The calculations used LDA as implemented in GPAW 26.7.0. They were carried out for 10 films with (110) faces that contain sulfur. The table gives the resulting ionisation energy and electron affinity. The geometries come from a prior relaxation with r2SCAN.

\begin{tabular}{lrrrr}
\hline
crystal & crystal structure & film & ionisation energy (eV) & electron affinity (eV) \\
\hline
AgGaS2(110) & I-42d & 8.2 Å & 6.186 & 4.562 \\
GaInS3(110) & C2/m & 11.0 Å & 5.614 & 5.488 \\
PbS(110) & rock salt & 12.5 Å & 4.811 & 3.788 \\
Pb2SeS(110) & P4/mmm & 12.0 Å & 4.737 & 3.673 \\
HfSnS4(110) & Imma & 10.3 Å & 6.413 & 5.375 \\
NaHS(110) & P2\_1/m & 8.7 Å & 5.213 & 2.247 \\
ZrSnS4(110) & Imma & 7.7 Å & 6.396 & 5.588 \\
ZnS(110) & zinc blende & 7.7 Å & 6.322 & 3.954 \\
CuInS2(110) & I-42d & 7.8 Å & 5.376 & 4.694 \\
SnSeS(110) & Imma & 10.6 Å & 5.806 & 5.341 \\
\hline
\end{tabular}

No crystal in the table exceeds the ionisation energy of HfSnS4(110), which is 6.413 eV. None falls below that of Pb2SeS(110), which is 4.737 eV. In most pairs of crystals, the one with the larger electron affinity also has the higher ionisation energy. An exception appears with GaInS3(110) and ZnS(110). With 5.488 eV, GaInS3(110) has the larger electron affinity, while ZnS(110) has 3.954 eV. The ionisation energy of GaInS3(110), 5.614 eV, is lower than the 6.322 eV of ZnS(110). The 3 crystals that contain tin have a mean ionisation energy of 6.205 eV. The others have a mean of 5.466 eV.